I used SIESTA with PW91 to calculate the minimum optical phonon frequency, maximum zone-centre phonon frequency without LO shift, mean nearest-neighbour distance and density of states near the Fermi level of 8 crystals of space group I4/mmm. The table collects the results.

```json
[
  {"crystal": "Al2Ni", "min. optical phonon at Γ (cm⁻¹)": 200.55, "max. phonon at Γ, no LO shift (cm⁻¹)": 450, "mean nearest-neighbour distance (Å)": 2.5446, "DOS within 0.2 eV of the Fermi level (states/eV per atom)": 0.255},
  {"crystal": "Al2Pt", "min. optical phonon at Γ (cm⁻¹)": 159.03, "max. phonon at Γ, no LO shift (cm⁻¹)": 432, "mean nearest-neighbour distance (Å)": 2.6114, "DOS within 0.2 eV of the Fermi level (states/eV per atom)": 0.239},
  {"crystal": "Li2Sc", "min. optical phonon at Γ (cm⁻¹)": 244.17, "max. phonon at Γ, no LO shift (cm⁻¹)": 385, "mean nearest-neighbour distance (Å)": 2.8847, "DOS within 0.2 eV of the Fermi level (states/eV per atom)": 0.934},
  {"crystal": "TiAl3", "min. optical phonon at Γ (cm⁻¹)": 192.34, "max. phonon at Γ, no LO shift (cm⁻¹)": 340, "mean nearest-neighbour distance (Å)": 2.7245, "DOS within 0.2 eV of the Fermi level (states/eV per atom)": 0.444},
  {"crystal": "ScCu2", "min. optical phonon at Γ (cm⁻¹)": 160.53, "max. phonon at Γ, no LO shift (cm⁻¹)": 255, "mean nearest-neighbour distance (Å)": 2.6712, "DOS within 0.2 eV of the Fermi level (states/eV per atom)": 0.380},
  {"crystal": "ScAu2", "min. optical phonon at Γ (cm⁻¹)": 102.89, "max. phonon at Γ, no LO shift (cm⁻¹)": 216, "mean nearest-neighbour distance (Å)": 2.8838, "DOS within 0.2 eV of the Fermi level (states/eV per atom)": 0.359},
  {"crystal": "ScAg2", "min. optical phonon at Γ (cm⁻¹)": 126.85, "max. phonon at Γ, no LO shift (cm⁻¹)": 205, "mean nearest-neighbour distance (Å)": 2.9145, "DOS within 0.2 eV of the Fermi level (states/eV per atom)": 0.406},
  {"crystal": "NaSn2", "min. optical phonon at Γ (cm⁻¹)": 98.69, "max. phonon at Γ, no LO shift (cm⁻¹)": 170, "mean nearest-neighbour distance (Å)": 3.2350, "DOS within 0.2 eV of the Fermi level (states/eV per atom)": 0.472}
]
```

The density of states near the Fermi level ranges from 0.239 states/eV per atom for Al2Pt to 0.934 states/eV per atom for Li2Sc. Crystals with a larger mean nearest-neighbour distance mostly have a higher density of states near the Fermi level as well.

I note Al2Pt and Al2Ni as one departure from the rule. The mean nearest-neighbour distance of Al2Pt (2.6114 Å) is larger than that of Al2Ni (2.5446 Å), and still its density of states near the Fermi level, 0.239 states/eV per atom, is lower than 0.255 states/eV per atom. A mean density of states near the Fermi level of 0.313 states/eV per atom is found for the 3 crystals that contain aluminium, against 0.510 states/eV per atom for the remaining ones. For ScCu2 0.380 states/eV per atom, ScAg2 0.406 states/eV per atom, ScAu2 0.359 states/eV per atom, I find the density of states near the Fermi level going up at some steps and down at others.